**Energy above the bulk and layer spacing for a set of sheets that contain bromine**

The energy above the bulk and layer spacing listed here for 10 sheets that contain bromine are calculated values. We obtained them with PBE+D3(BJ) in GPAW.

```
crystal	form	energy above the bulk (J/m²)	layer spacing (Å)
TaAsBr	3 layers	0.65	6.3175
MoAsBr	2 layers	0.91	6.5755
Zn2AsBr	3 layers	0.32	6.7946
LiCuBr2	2 layers	0.30	5.3271
ZnGeBr6	5 layers	0.21	6.1623
LaBr2	2 layers	0.25	6.8890
Cd2AsBr	4 layers	0.30	7.1313
TiBrN	2 layers	0.29	8.2723
AuBr	3 layers	0.30	6.2580
PtAsBr	2 layers	0.47	6.0195
```

The layer spacing ranges from 5.3271 Å for LiCuBr2 to 8.2723 Å for TiBrN. We see no clear connection between the energy above the bulk and the layer spacing of these crystals.